## Density of states near the Fermi level and defect formation energy of tantalum vacancies in crystals that contain carbon

I calculated density of states near the Fermi level and defect formation energy for 16 tantalum vacancies in crystals that contain carbon with PBE, using GPAW. The results are collected in the table below.

| crystal | crystal structure | defect | DOS within 0.4 eV of the Fermi level (states/eV per atom) | defect formation energy (eV) |
|---|---|---|---|---|
| Hf2TaC3 | I4/mmm | Ta vacancy, cell of 29 atoms | 0.22 | 6.497 |
| Hf2Ta3C5 | C2/m | Ta vacancy (site 2 of 2), cell of 29 atoms | 0.23 | 5.378 |
| ZrTaC2 | P4/mmm | Ta vacancy, cell of 31 atoms | 0.24 | 5.716 |
| HfTa2C3 | P-3m1 | Ta vacancy, cell of 23 atoms | 0.25 | 5.464 |
| HfTa4C5 | Immm | Ta vacancy (site 1 of 2), cell of 29 atoms | 0.26 | 4.468 |
| ZrTa2C3 | Pmmn | Ta vacancy (site 1 of 2), cell of 23 atoms | 0.26 | 5.760 |
| TiTa2C3 | P-3m1 | Ta vacancy, cell of 23 atoms | 0.26 | 5.269 |
| ZrTa5C6 | P-3m1 | Ta vacancy (site 1 of 3), cell of 35 atoms | 0.27 | 4.102 |
| ZrTa4C5 | R-3m | Ta vacancy (site 2 of 2), cell of 29 atoms | 0.28 | 5.556 |
| Ta3NbC4 | P4/mmm | Ta vacancy (site 2 of 2), cell of 31 atoms | 0.31 | 4.271 |
| TaNbCN | R3m | Ta vacancy, cell of 27 atoms | 0.32 | 1.970 |
| TaMoCN | P3m1 | Ta vacancy, cell of 35 atoms | 0.37 | 4.045 |
| TaVC2 | R-3m | Ta vacancy, cell of 27 atoms | 0.39 | 4.246 |
| TaC | P3m1 | Ta vacancy (site 1 of 5), cell of 29 atoms | 0.40 | 3.835 |
| Ta2Mo2CN3 | P3m1 | Ta vacancy (next to 6 N), cell of 31 atoms | 0.43 | 3.874 |
| TaNbC | P3m1 | Ta vacancy, cell of 26 atoms | 0.48 | 4.961 |

The highest density of states near the Fermi level in the table belongs to the Ta vacancy in TaNbC (0.48 states/eV per atom), the lowest to the Ta vacancy in Hf2TaC3 (0.22 states/eV per atom). Crystals with a higher density of states near the Fermi level mostly have a lower defect formation energy. This does not hold for the Ta vacancy in TaNbC and the Ta vacancy in TaNbCN. Although the Ta vacancy in TaNbC has the higher density of states near the Fermi level (0.48 states/eV per atom against 0.32 states/eV per atom), its defect formation energy of 4.961 eV is higher than that of the Ta vacancy in TaNbCN, 1.970 eV. I record a further deviation for the Ta vacancy in ZrTa2C3 relative to the Ta vacancy in Hf2Ta3C5: the density of states near the Fermi level of the Ta vacancy in ZrTa2C3 (0.26 states/eV per atom) is higher than that of the Ta vacancy in Hf2Ta3C5 (0.23 states/eV per atom), whereas the defect formation energy of the Ta vacancy in ZrTa2C3 (5.760 eV) is higher than that of the Ta vacancy in Hf2Ta3C5 (5.378 eV). The 4 crystals that contain hafnium have a mean density of states near the Fermi level of 0.24 states/eV per atom. The others have a mean of 0.33 states/eV per atom. Defect energies are for neutral defects, with atoms exchanged with the pure elements.